For 11 crystals that contain gallium, the band gaps given below were obtained from PBE calculations performed with FLEUR MaX-R8.1. These calculations were performed on structures relaxed earlier with PBEsol. Only the mean atomic mass is taken directly from the formula rather than from the calculations.

| crystal | mean atomic mass (u) | band gap (eV) |
|---|---|---|
| YScGa2O6 (R3) | 37 | 3.6 |
| GaInO3 (R3c) | 47 | 1.8 |
| Al2GaAs3 (I-4m2) | 58 | 1.3 |
| GaIn3Cd2O8 (R-3m) | 55 | 1.1 |
| GaAlP2 (P2/m) | 40 | 0.7 |
| GaCuS2 (P6_3/mmc) | 49 | 0.5 |
| Sc3Ga2N5 (I4/mmm) | 34 | 0.4 |
| Al2GaInSb2As2 (Fmm2) | 79 | 0.3 |
| GaIn2Sb3 (P3m1) | 111 | 0.0 |
| Al4GaHgSe8 (F-43m) | 72 | 0.0 |
| GaIn3S4 (Cmmm) | 68 | 0.0 |

The band gap tends to be smaller where the mean atomic mass is higher, although the trend is not strict. One departure from the trend involves Al2GaAs3 and Sc3Ga2N5: Al2GaAs3 has the higher mean atomic mass of the two (58 u versus 34 u) but the larger band gap (1.3 eV versus 0.4 eV). Averaged over the 3 crystals that contain oxygen, the band gap is 2.2 eV, and over the others 0.4 eV.

Band gaps calculated with PBE are usually smaller than measured ones.